**Properties of crystals that contain oxygen: net spin moments per atom**

Using VASP, the net spin moments per atom of 7 crystals that contain oxygen were calculated with optB86b-vdW. The results are tabulated below. The geometries used here were obtained from an earlier relaxation with PBE. The mean atomic mass was obtained from the formula, not from the calculations.

```
crystal           net moment per atom (μB)  mean atomic mass (u)
KCrO2 (C2/m)                         0.000                 30.77
CaFe4O8 (R-3m)                       0.462                 30.11
CsCr2O6 (Fd-3m)                      0.107                 36.99
V3O4 (Fd-3m)                         0.284                 30.97
CuCrO2 (C2/m)                        0.000                 36.88
Sr2ZrRuO6 (Pmna)                     0.198                 46.35
Fe3O4 (Fd-3m)                        0.572                 33.08
```

No clear relation between the net spin moment per atom and the mean atomic mass is seen in this table.